This entry lists 13 crystals of three elements together with their bulk modulus and Poisson's ratio, which I obtained from PBEsol calculations in VASP.

```
crystal   structure  bulk modulus (GPa)  Poisson's ratio
ZnTeO4        F-43m                  64            0.446
HfBe2Co     Heusler                 163            0.394
NbAlNi2     Heusler                 199            0.369
MgZnSe2        P3m1                  55            0.344
ZrHf3O8       I-42m                 202            0.333
MgFeO2       P4/mmm                 147            0.327
AlIn2Bi3       P3m1                  38            0.315
HfSnO4       Pmn2_1                 205            0.295
AlGa2As3         Cm                  70            0.252
Sc3TlB        Pm-3m                  82            0.215
In2TeS4        I4/m                  20            0.210
Mg8Ge3Pb      Pm-3m                  49            0.198
Zr2HfB6        R-3m                 256            0.137
```

The bulk modulus and the Poisson's ratio appear unrelated here. The bulk modulus ranges from 20 GPa for In2TeS4 to 256 GPa for Zr2HfB6. Mean bulk modulus: 206 GPa over the 4 crystals that contain hafnium, 80 GPa over the rest.